## Gap between filled and empty levels and substitution energy in point defects in crystals that contain tellurium, computed values

The table lists gap between filled and empty levels and substitution energy for 6 point defects in crystals that contain tellurium, all calculated at the LDA level with the unnamed plane-wave code.

```
crystal,crystal structure,defect,gap between filled and empty levels (eV),substitution energy (eV)
Al2GaInTeSe3,–,"Pb-doped, sheet, cell of 32 atoms",0.00,1.86
Mg5CdTe6,C2,"Al-doped, cell of 36 atoms",0.00,1.31
Mg3Cd5Te6Se2,R3m,"Sb-doped, cell of 48 atoms",0.00,1.64
MgSnTeS,R3m,"Se-doped, cell of 52 atoms",0.10,0.30
GaTeCl,–,"Sn-doped, sheet, cell of 36 atoms",0.15,1.31
TaAu3Te2S2,Cmm2,"Nb-doped, −0.8% biaxial strain in the (010) plane, cell of 32 atoms",0.59,-0.20
```

The 3 crystals that contain magnesium have a mean gap between filled and empty levels of 0.03 eV. The others average 0.25 eV. Broadly, where the gap between filled and empty levels is larger, the substitution energy is lower. Sn-doped GaTeCl and Se-doped MgSnTeS go against this: Sn-doped GaTeCl has the larger gap between filled and empty levels (0.15 eV against 0.10 eV), yet its substitution energy is higher, 1.31 eV against 0.30 eV. All defects here are neutral, and energies refer to atoms exchanged with the pure elements.